### Crystals that contain silicon: band gaps

For 6 crystals that contain silicon I calculated band gaps with rSCAN. The runs were done in Quantum ESPRESSO 7.5, and the results are in the table. All calculations use structures relaxed previously with LDA. Unlike the other columns, mean atomic mass follows from the formula and was not calculated.

\begin{tabular}{lrrr}
\hline
crystal & structure & mean atomic mass (u) & band gap (eV) \\
\hline
Ca4SiI2Br2 & P-42m & 66.89 & 0.567 \\
Fe3RuSi4 & R3 & 47.62 & 0.185 \\
Ca4SiBr4 & P-43m & 56.45 & 0.802 \\
Hf5Si3 & P6\_3/mcm & 122.09 & 0.000 \\
Ti5Si3 & P6\_3/mcm & 40.45 & 0.000 \\
Ca4SiI4 & P-43m & 77.33 & 0.817 \\
\hline
\end{tabular}

There is no discernible trend of band gap with mean atomic mass among these entries. For the 3 entries that contain calcium, the average band gap comes to 0.729 eV, and for the remainder to 0.062 eV.